**Calculated net spin moment per atom and degree of spin polarisation near the Fermi level of crystals of three elements**

For 8 crystals of three elements, GPAW calculations at the LDA level give the net spin moment per atom and degree of spin polarisation near the Fermi level shown below. Structures were relaxed beforehand with PBEsol.

| crystal | structure | net moment per atom (μB) | degree of spin polarisation (%) |
|---|---|---|---|
| Mn3FeSi4 | R3 | 0.17 | 9.23 |
| CeCoRu | Imma | 0.15 | 26.93 |
| Co6NiAg | P-6m2 | 1.33 | 65.10 |
| FeNiPt2 | P4/mmm | 1.14 | 52.81 |
| MnNi5Pt2 | Cmmm | 0.80 | 28.75 |
| Co3Pt2Re3 | Amm2 | 0.49 | 11.00 |
| FeNi3B2 | Fmm2 | 0.25 | 21.69 |
| CeTl3F6 | Fm-3m | 0.07 | 79.49 |

The net spin moment per atom is largest for Co6NiAg, at 1.33 μB, and smallest for CeTl3F6, at 0.07 μB. Sorting by net spin moment per atom leaves the degree of spin polarisation near the Fermi level without a clear pattern. For the 4 crystals that contain nickel, the mean net spin moment per atom comes to 0.88 μB. The remaining crystals give 0.22 μB.